Each of the 7 point defects in crystals that contain tellurium in the table was calculated with r2SCAN in the unnamed code, and the table gives the resulting gap between filled and empty levels and maximum shift of a host atom.

| crystal | crystal structure | defect | gap between filled and empty levels (eV) | max. shift of a host atom (Å) |
|---|---|---|---|---|
| MgZn6Te7 | R3m | Zn vacancy (site 6 of 6), cell of 41 atoms | 0.00 | 0.134 |
| MgGaInTe4 | I-4 | In-on-Ga antisite, cell of 35 atoms | 1.79 | 0.160 |
| Mg3Cd3Te2S4 | Pm | S vacancy (next to 3 Cd and 1 Mg), cell of 23 atoms | 0.99 | 0.712 |
| BaTe | CsCl type | Te interstitial, cell of 33 atoms | 0.76 | 0.800 |
| MgZn4Te2Se3 | Cm | Zn-on-Te antisite (next to 4 Zn), cell of 30 atoms | 0.83 | 0.819 |
| Ge4Te3S | Cm | H interstitial, cell of 33 atoms | 0.00 | 0.980 |
| Zn4TeSe2S | I-42m | Ar interstitial, cell of 33 atoms | 1.34 | 1.235 |

In this table, gap between filled and empty levels and maximum shift of a host atom show no clear relation to each other.